The following values of surface energy, density of states near the Fermi level and work function were computed for 20 films with (010) faces. All calculations were performed with PBEsol in GPAW.

| crystal | crystal structure | film | surface energy (J/m²) | DOS within 0.2 eV of the Fermi level (states/eV per atom) | work function (eV) |
|---|---|---|---|---|---|
| IrCS4(010) | P2_1/c | 8.5 Å | 0.64 | 0.3 | 5.01 |
| PdBi2(010) | C2/m | 6.4 Å | 0.70 | 0.6 | 4.21 |
| Ba3Al2Si2(010) | Immm | 10.0 Å | 0.75 | 0.7 | 2.70 |
| InCoAuBi(010) | Pmn2_1 | 14.2 Å | 1.02 | 0.8 | 4.20 |
| Si2GeC(010) | Cm | 5.1 Å | 1.31 | 0.4 | 5.12 |
| TiPdSi2(010) | P2_1/m | 3.5 Å | 1.56 | 0.8 | 4.60 |
| HfTi2CN2(010) | Imm2 | 8.7 Å | 1.61 | 0.3 | 3.05 |
| Ti2CN(010) | Cmmm | 17.0 Å | 1.62 | 0.3 | 3.58 |
| Ta3Nb2C5(010) | Immm | 8.9 Å | 1.77 | 0.3 | 3.66 |
| Ta4WC5(010) | Immm | 8.8 Å | 1.80 | 0.5 | 3.70 |
| Hf3Ti2C5(010) | Immm | 9.0 Å | 1.86 | 0.2 | 4.24 |
| NbAl(010) | Cmmm | 6.4 Å | 1.96 | 0.7 | 4.16 |
| Zr2ZnNiGe2(010) | Immm | 5.7 Å | 2.11 | 0.9 | 4.20 |
| Ta2SeC(010) | Imm2 | 9.7 Å | 2.33 | 0.6 | 4.58 |
| Hf4CN(010) | Cmmm | 15.1 Å | 2.34 | 0.6 | 3.46 |
| FeCo(010) | Cmmm | 12.0 Å | 2.65 | 0.9 | 5.05 |
| Zr3Ru2WSi3(010) | Amm2 | 5.9 Å | 2.75 | 0.9 | 4.01 |
| HfTi2N3(010) | C2/c | 9.2 Å | 2.92 | 0.4 | 2.99 |
| ZrHfN2(010) | C2/m | 6.4 Å | 3.03 | 0.4 | 3.27 |
| CoNiSi2(010) | Pmc2_1 | 11.5 Å | 3.32 | 0.5 | 4.26 |

- The surface energy ranges from 0.64 J/m² for IrCS4(010) to 3.32 J/m² for CoNiSi2(010).
- No clear relation between the surface energy and the work function can be seen in this table.
- If Ta2SeC(010) is compared with Hf4CN(010), the values of surface energy, 2.33 J/m² and 2.34 J/m², are seen to be close, while those of work function, 4.58 eV and 3.46 eV, are not.